## Crystals of two elements: calculated maximum zone-centre phonon frequency without LO shift, volume per atom and band gap

This table lists 13 crystals of two elements together with their maximum zone-centre phonon frequency without LO shift, volume per atom and band gap, each computed with rVV10 as implemented in the unnamed code.

```
crystal  structure  max. phonon at Γ, no LO shift (cm⁻¹)  volume per atom (Å³)  band gap (eV)
H5C7          P2_1                               3129.09                  9.45           2.69
CO2           Cmce                               2293.80                 13.99           6.24
BeCl2         Ibam                                664.55                 21.64           6.20
NiO2     CdI2 type                                617.14                  9.99           0.71
SiS2          Ibam                                589.31                 24.35           2.45
ZrS3        P2_1/m                                499.07                 21.41           1.16
GeS2          Ibam                                419.79                 25.90           1.45
Ga2Se3        Pnma                                292.40                 26.71           0.71
MoTe2        P-6m2                                273.26                 27.35           0.73
As2Se3        Pnma                                249.76                 25.75           0.47
PbS2          R-3m                                228.05                 24.39           0.00
HgSe        P3_221                                199.06                 27.56           0.60
Bi3As           Cm                                144.70                 33.18           0.00
```

Across the table, the maximum zone-centre phonon frequency without LO shift spans from 144.70 cm⁻¹ in Bi3As up to 3129.09 cm⁻¹ in H5C7. A larger band gap is, for the most part, accompanied by a higher maximum zone-centre phonon frequency without LO shift. One exception is GeS2 relative to NiO2. The band gap is 1.45 eV for GeS2 and 0.71 eV for NiO2, but the maximum zone-centre phonon frequency without LO shift of GeS2, 419.79 cm⁻¹, is lower than the 617.14 cm⁻¹ of NiO2. The band gap of CO2 (6.24 eV) is very close to that of BeCl2 (6.20 eV), whereas their maximum zone-centre phonon frequencies without LO shift are distinctly different, at 2293.80 cm⁻¹ and 664.55 cm⁻¹ respectively.